The maximum atomic spin moment, substitution energy and gap between filled and empty levels given below for 9 iridium-doped crystals come from calculations with PBEsol in the unnamed code.

| crystal | crystal structure | defect | max. spin moment of an atom (μB) | substitution energy (eV) | gap between filled and empty levels (eV) |
|---|---|---|---|---|---|
| FeAs2 | Pnnm | Ir-doped, cell of 24 atoms | 0.44 | -0.112 | 0.000 |
| LiLa2FeO6 | R-3 | Ir-doped, cell of 40 atoms | 2.13 | 1.963 | 0.000 |
| CdS | zinc blende | Ir-doped, cell of 32 atoms | 1.31 | 3.506 | 0.000 |
| PbTiO3 | P4mm | Ir-doped, cell of 40 atoms | 0.52 | 3.821 | 0.000 |
| Si3N4 | P6_3/m | Ir-doped, cell of 42 atoms | 0.35 | 7.545 | 0.364 |
| SrTiO3 | cubic perovskite | Ir-doped, cell of 40 atoms | 0.48 | 7.644 | 0.000 |
| LiNbO3 | R3c | Ir-doped, cell of 40 atoms | 0.87 | 7.897 | 0.000 |
| TaInO4 | P2/c | Ir-doped, cell of 24 atoms | 0.85 | 8.630 | 0.000 |
| SiO2 | P3_221 | Ir-doped, cell of 27 atoms | 0.43 | 9.979 | 0.475 |

The largest maximum atomic spin moment in the table belongs to Ir-doped LiLa2FeO6, at 2.13 μB, while Ir-doped Si3N4 has the smallest, at 0.35 μB. The gap between filled and empty levels and the maximum atomic spin moment broadly move in opposite directions: a larger gap between filled and empty levels usually comes with a smaller maximum atomic spin moment. Ir-doped SiO2 and Ir-doped Si3N4 go against this tendency: with a gap between filled and empty levels of 0.475 eV, Ir-doped SiO2 exceeds Ir-doped Si3N4 (0.364 eV) in this respect, yet its maximum atomic spin moment, 0.43 μB, is larger than that of Ir-doped Si3N4, 0.35 μB.

The defect energies refer to neutral defects, with atoms exchanged with the pure elements.